# Calculated outward shift of the neighbours, maximum shift of a host atom and defect formation energy for cadmium vacancies

Calculated outward shift of the neighbours, maximum shift of a host atom and defect formation energy of 20 cadmium vacancies are collected in the table. All values were obtained with PBEsol in the unnamed code.

| crystal | crystal structure | defect | mean outward shift of neighbours (Å) | max. shift of a host atom (Å) | defect formation energy (eV) |
|---|---|---|---|---|---|
| BaSrCd4P4 | C2/m | Cd vacancy (site 1 of 2), cell of 29 atoms | 0.060 | 0.234 | 2.3 |
| Ga2CdSe4 | I-4 | Cd vacancy, +3% biaxial strain in the (001) plane, cell of 34 atoms | -0.255 | 0.306 | 3.2 |
| Zn3Cd4SeS6 | R3m | Cd vacancy (site 2 of 4), cell of 41 atoms | -0.220 | 0.232 | 3.7 |
| Cd4Se3S | Cm | Cd vacancy (site 1 of 4), cell of 31 atoms | -0.147 | 0.163 | 3.4 |
| Cd2Sn2Sb3P | C2 | Cd vacancy, cell of 31 atoms | -0.407 | 0.530 | 1.5 |
| Cd5TeSe2S2 | I-4m2 | Cd vacancy (next to 4 S), cell of 29 atoms | -0.032 | 0.191 | 3.7 |
| CaCdSi2O6 | C2/c | Cd vacancy, cell of 39 atoms | 0.091 | 0.403 | 5.6 |
| Zn2CdO3 | Cmc2_1 | Cd vacancy, cell of 23 atoms | 0.114 | 0.366 | 4.5 |
| CdHgS2 | R3m | Cd vacancy, cell of 27 atoms | -0.144 | 0.199 | 3.6 |
| CdBiBrO2 | P2_1/m | Cd vacancy, cell of 29 atoms | 0.190 | 0.842 | 4.7 |
| Al2Cd3SnO8 | Cm | Cd vacancy (site 2 of 3), cell of 27 atoms | 0.076 | 0.112 | 5.2 |
| MgCdTe2 | P3m1 | Cd vacancy, cell of 35 atoms | -0.254 | 0.306 | 2.8 |
| CdPbAs2 | I-42d | Cd vacancy, cell of 31 atoms | -0.480 | 0.495 | 1.8 |
| ZnCd3Te2S2 | Cmm2 | Cd vacancy (site 1 of 2), cell of 31 atoms | -0.326 | 0.703 | 2.3 |
| CdTe | wurtzite | Cd vacancy, cell of 35 atoms | -0.268 | 0.307 | 2.5 |
| Sr2Cd5Pt5 | Amm2 | Cd vacancy (next to 2 Cd and 6 Pt), cell of 35 atoms | -0.090 | 0.285 | 1.1 |
| Zn2Cd3TeS4 | I-4m2 | Cd vacancy (next to 4 S), cell of 29 atoms | -0.116 | 0.177 | 3.5 |
| Mg2ZnCdO4 | P3m1 | Cd vacancy, cell of 31 atoms | 0.136 | 0.500 | 4.9 |
| Zn2Cd3O5 | R-3m | Cd vacancy (site 1 of 2), cell of 29 atoms | 0.160 | 0.165 | 3.4 |
| HfCdO3 | R3c | Cd vacancy, cell of 69 atoms | 0.174 | 0.182 | 5.0 |

Values of the maximum shift of a host atom lie between 0.112 Å, for the Cd vacancy in Al2Cd3SnO8, and 0.842 Å, for the Cd vacancy in CdBiBrO2. Across these crystals, the maximum shift of a host atom does not follow the outward shift of the neighbours in any clear way.

Energies are given for neutral defects, with the pure elements as the source and sink of exchanged atoms.